**Table of volume per atom and density for crystals that contain fluorine**

The table below covers 7 crystals that contain fluorine. Its columns give the volume per atom and density. None of these values was measured. They come from MACE-MPA-0 calculations in MACE 0.3.16. Mean atomic mass comes straight from the chemical formula, not from the calculations.

\begin{tabular}{lrrr}
\hline
crystal & volume per atom (Å³) & density (g/cm³) & mean atomic mass (u) \\
\hline
LuYSe2F2 (R-3m) & 21.373 & 5.954 & 76.6 \\
LaOF (P4/nmm) & 16.435 & 5.857 & 58.0 \\
SnF2 (rutile) & 20.053 & 4.325 & 52.2 \\
BaZnF4 (Cmc2\_1) & 15.971 & 4.829 & 46.5 \\
KCdF3 (cubic perovskite) & 18.011 & 3.845 & 41.7 \\
NaFeF3 (Cmcm) & 12.784 & 3.529 & 27.2 \\
LiMnF3 (P6\_322) & 11.608 & 3.401 & 23.8 \\
\hline
\end{tabular}

Crystals with a higher mean atomic mass tend to have a larger volume per atom as well. The tendency does not always hold. For LaOF the mean atomic mass is 58.0 u, for SnF2 it is 52.2 u. The volume per atom of LaOF is 16.435 Å³, which is smaller than the 20.053 Å³ of SnF2. The volume per atom spans a range from 11.608 Å³ for LiMnF3 to 21.373 Å³ for LuYSe2F2.